This table covers 11 crystals of space group Immm. It shows density of states near the Fermi level and mean nearest-neighbour distance. Each value is a PBEsol result from GPAW.

```
crystal,DOS within 0.2 eV of the Fermi level (states/eV per atom),mean nearest-neighbour distance (Å)
NiCu2Rh2,1.39,2.482
Ba3LaAs2,0.85,3.269
NbPS,0.60,2.450
NiCuAg2Sn2,0.45,2.648
Co2RuSi6,0.44,2.325
Ca2MgPd2,0.42,2.817
Al4Cu,0.40,2.715
Zr2HfN3,0.32,2.253
Zn3FeC4,0.30,1.760
Zr3CN2,0.29,2.285
Ag2PtH2,0.16,1.778
```

Look at mean nearest-neighbour distance and density of states near the Fermi level side by side. A larger mean nearest-neighbour distance usually comes with a higher density of states near the Fermi level. Ca2MgPd2 goes against this. Its mean nearest-neighbour distance is larger than that of NiCu2Rh2, 2.817 Å against 2.482 Å. Yet its density of states near the Fermi level is lower: 0.42 states/eV per atom against 1.39 states/eV per atom. The same happens with Al4Cu and NbPS. Here Al4Cu has a larger mean nearest-neighbour distance (2.715 Å, compared with 2.450 Å for NbPS). Its density of states near the Fermi level, however, is lower. The values are 0.40 states/eV per atom for Al4Cu and 0.60 states/eV per atom for NbPS. Mean nearest-neighbour distance spans from 1.760 Å for Zn3FeC4 to 3.269 Å for Ba3LaAs2. So Ba3LaAs2 has the largest mean nearest-neighbour distance and Zn3FeC4 the smallest mean nearest-neighbour distance.